This table summarizes mean nearest-neighbour distance, longitudinal speed of sound and elastic constant C11 of 6 crystals that contain caesium, as computed at the PBE+D3(BJ) level with VASP 6.6.1.

```
crystal            mean nearest-neighbour distance (Å)  longitudinal speed of sound (km/s)  C11 (GPa)
CsI (CsCl type)                                   3.95                                 2.2      23.83
CsBr (CsCl type)                                  3.73                                 2.4      29.59
CsCl (CsCl type)                                  3.58                                 2.8      35.55
CsH (CsCl type)                                   3.28                                 2.6      43.54
Cs2NaGaF6 (Fm-3m)                                 2.23                                 3.7      56.69
Cs2GaTlF6 (Fm-3m)                                 2.28                                 3.2      67.71
```

Elastic constants C11 range from 23.83 GPa for CsI to 67.71 GPa for Cs2GaTlF6. Crystals with a higher elastic constant C11 tend to have a smaller mean nearest-neighbour distance. For Cs2GaTlF6 and Cs2NaGaF6, the trend is reversed: 67.71 GPa against 56.69 GPa in elastic constant C11, but 2.28 Å against 2.23 Å in mean nearest-neighbour distance, so the mean nearest-neighbour distance of Cs2GaTlF6 is larger. Replacing one element by its heavier group neighbour lowers elastic constant C11 each time: CsCl 35.55 GPa, CsBr 29.59 GPa, CsI 23.83 GPa.